**A comparison of density of states near the Fermi level and volume per atom across crystals of three elements**

Listed below are 11 crystals of three elements, each with its density of states near the Fermi level and volume per atom, all calculated with PBE as implemented in SIESTA.

```
crystal,structure,DOS within 0.2 eV of the Fermi level (states/eV per atom),volume per atom (Å³)
Al5Cu4Pt,C2/m,0.236,14.7
ZrHf3N4,Imm2,0.249,11.9
NaZn4Bi2,R-3m,0.289,22.1
PdRuSi4,R-3m,0.370,16.0
TiWSi4,Cmmm,0.378,14.0
NiAuSn2,P-3m1,0.491,20.4
W2SiC,Pmm2,0.500,13.3
Ni2PdSn,Heusler,0.643,14.3
Ni2PF,P3m1,0.655,12.6
MgNi3C,Pm-3m,0.904,11.2
La2ZnAu,P4/mmm,0.925,26.5
```

Within this set, the largest volume per atom belongs to La2ZnAu (26.5 Å³), while the smallest volume per atom is found for MgNi3C (11.2 Å³). Within this set of crystals, the volume per atom does not appear to depend on the density of states near the Fermi level in any systematic way. For NiAuSn2 and W2SiC the density of states near the Fermi level is practically the same (0.491 states/eV per atom and 0.500 states/eV per atom), whereas the volume per atom is not (20.4 Å³ and 13.3 Å³). With PBE, volumes usually come out slightly larger than measured. The densities are therefore slightly underestimated.